For 8 crystals that contain aluminium, the elastic constant C12, Debye temperature and elastic constant C13 were calculated with PET-MAD-S 1.6 using UPET 0.3.1. The results are given below.

```
crystal             C12 (GPa)  elastic Debye temperature (K)  C13 (GPa)
LiAlCd2Se4 (I-42m)       31.4                            224       37.0
AlInSbAs (R3m)           35.8                            245       28.9
Al2Ga4As3N3 (P3m1)       54.2                            428       73.4
AlIn2SbP2 (P-3m1)        56.7                            254       51.1
TiNbAl5Cu (P4/mmm)       97.4                            574       57.1
TaNb2AlW4 (P4/mmm)      133.9                            323      159.6
TaAlRu2 (P4/mmm)        135.0                            434       93.9
ScAl2InN4 (R3m)         151.9                            780       86.3
```

ScAl2InN4 shows the highest Debye temperature, 780 K, while LiAlCd2Se4 shows the lowest Debye temperature, 224 K. Where the elastic constant C12 is higher, the Debye temperature is usually higher as well. AlIn2SbP2 and Al2Ga4As3N3 run against this tendency: AlIn2SbP2 has the higher elastic constant C12 (56.7 GPa against 54.2 GPa), yet its Debye temperature is lower (254 K against 428 K).